Crystals of three elements: calculated net spin moments per atom

The table below lists the net spin moments per atom of 11 crystals of three elements, calculated at the PBEsol level with GPAW. The crystal structures used in these calculations had previously been relaxed at the PBE level. The mean atomic mass given in the table follows from the composition alone and does not depend on the calculations.

```
crystal    structure  mean atomic mass (u)  net moment per atom (μB)
CsFeS2          Immm                 63.22                     0.000
Cr2CdSe4      spinel                 76.04                     0.857
ZnFe2Se4      spinel                 70.42                     0.286
Mn2ZnSe4      spinel                 70.16                     1.120
MoSnO4          Cmmm                 46.44                     0.000
VCrSe2          C2/m                 65.22                     0.000
NaCrSe2         C2/m                 58.23                     0.000
MnSnS2          C2/m                 59.44                     0.000
YFeCu           Imma                 69.43                     0.442
Co3Bi2S2        C2/m                 94.13                     0.103
Fe2Ni3Pt3      P-4m2                109.13                     1.186
```

Across the table, the net spin moment per atom generally follows the mean atomic mass: where the mean atomic mass is higher, the net spin moment per atom is usually larger too. Not all pairs follow the trend. For Co3Bi2S2, the mean atomic mass is higher than for Mn2ZnSe4 (94.13 u against 70.16 u), while the net spin moment per atom of Co3Bi2S2 (0.103 μB) is smaller than that of Mn2ZnSe4 (1.120 μB). A similar mean atomic mass, 70.42 u for ZnFe2Se4 and 70.16 u for Mn2ZnSe4, does not imply a similar net spin moment per atom: the values are 0.286 μB and 1.120 μB. Averaged over the 3 crystals that contain sulfur, the net spin moment per atom is 0.034 μB, compared with 0.486 μB for the others.